### Computed density and elastic constant C13 across crystals of space group P-3m1

For 14 crystals of space group P-3m1, the table gives density and elastic constant C13. The values come from MACE-MPA-0 calculations that I run in MACE.

```
crystal    density (g/cm³)  C13 (GPa)
VWC2                 10.69        273
HfNb2O6               7.89        252
HfWN2                14.67        207
Zr4Nb2CN5             7.42        173
ScAl2BiO6             5.69        134
Hf4Ru2BN             12.68        105
NaLiNi4O6             5.19         74
LuY2N3                7.60         74
Y2PTe2Se              5.83         56
CrAuTe2               8.72         54
CoAgSn2               8.35         52
BaAu2SnO4             7.57         49
AlGaHg2O4             8.82         40
LiNiSn2               6.15         22
```

I see no clear relation between the density and the elastic constant C13 in this table.